The table lists the density, formation energy and mean nearest-neighbour distance of 15 crystals that contain titanium, calculated with r2SCAN in VASP 6.6.1.

<table>
<tr><th>crystal</th><th>structure</th><th>density (g/cm³)</th><th>formation energy (eV/atom)</th><th>mean nearest-neighbour distance (Å)</th></tr>
<tr><td>Ti3AlSi</td><td>Pm-3m</td><td>3.44</td><td>0.110</td><td>2.48</td></tr>
<tr><td>TiSn3Te8</td><td>R-3m</td><td>6.03</td><td>-0.276</td><td>2.87</td></tr>
<tr><td>TiAu4Pt4</td><td>Cm</td><td>18.37</td><td>-0.316</td><td>2.74</td></tr>
<tr><td>TiNbAl4</td><td>Amm2</td><td>4.35</td><td>-0.447</td><td>2.71</td></tr>
<tr><td>HfTiSnN3</td><td>I4mm</td><td>9.16</td><td>-0.954</td><td>2.20</td></tr>
<tr><td>Ti8CN3</td><td>P2/m</td><td>4.83</td><td>-1.310</td><td>2.08</td></tr>
<tr><td>Ti5S4</td><td>I4/m</td><td>4.12</td><td>-1.426</td><td>2.48</td></tr>
<tr><td>ZrTi4N5</td><td>I4/m</td><td>5.80</td><td>-1.937</td><td>2.10</td></tr>
<tr><td>Ti2AlAuO6</td><td>P4/mmm</td><td>6.26</td><td>-2.057</td><td>2.03</td></tr>
<tr><td>Ca2TiSnO6</td><td>P4/mmm</td><td>4.64</td><td>-2.890</td><td>2.10</td></tr>
<tr><td>Zr3TiSe2O6</td><td>Pm</td><td>5.25</td><td>-2.982</td><td>2.10</td></tr>
<tr><td>CaTi2PbO6</td><td>Pmm2</td><td>5.65</td><td>-3.014</td><td>1.97</td></tr>
<tr><td>Ti3VO8</td><td>Cm</td><td>3.77</td><td>-3.188</td><td>1.84</td></tr>
<tr><td>La2TiNiO6</td><td>Fm-3m</td><td>6.71</td><td>-3.192</td><td>2.10</td></tr>
<tr><td>TiO2</td><td>P4_2/mnm</td><td>4.23</td><td>-3.361</td><td>1.95</td></tr>
</table>

- At the upper end of the range of mean nearest-neighbour distance lies TiSn3Te8 with 2.87 Å. At the lower end lies Ti3VO8 with 1.84 Å.
- The mean nearest-neighbour distance and the formation energy largely increase together: the higher the formation energy, the larger the mean nearest-neighbour distance in most cases.
- Against this tendency, the mean nearest-neighbour distance of Ti2AlAuO6 (2.03 Å) is smaller than that of La2TiNiO6 (2.10 Å), even though the formation energy of Ti2AlAuO6 (-2.057 eV/atom) is higher than that of La2TiNiO6 (-3.192 eV/atom).